For 9 crystals that contain carbon, the mean nearest-neighbour distance and minimum direct gap were calculated with PBEsol using VASP, and the results are given below.

| crystal | mean nearest-neighbour distance (Å) | minimum direct gap (eV) |
|---|---|---|
| CsY2AsC (P4mm) | 2.7075 | 0.301 |
| Si5PbC6 (Cm) | 1.9018 | 1.007 |
| Si5GeC6 (Cm) | 1.8889 | 1.506 |
| SrZrCO (P3m1) | 2.1527 | 1.572 |
| GeSnC14 (P-4m2) | 1.6658 | 1.685 |
| MnCO3 (R-3c) | 1.4694 | 2.108 |
| SrMgC4 (Cmmm) | 1.6464 | 2.541 |
| Si2SnCO8 (P-4m2) | 1.5326 | 3.202 |
| BaCO3 (R3m) | 1.5827 | 4.605 |

The mean nearest-neighbour distance generally runs against the minimum direct gap: a larger minimum direct gap mostly comes with a smaller mean nearest-neighbour distance. The tendency does not hold for BaCO3 and MnCO3. With 4.605 eV against 2.108 eV, BaCO3 leads in minimum direct gap, while its mean nearest-neighbour distance of 1.5827 Å is larger than the 1.4694 Å of MnCO3. Of all entries, CsY2AsC has the largest mean nearest-neighbour distance, 2.7075 Å, and MnCO3 the smallest, 1.4694 Å.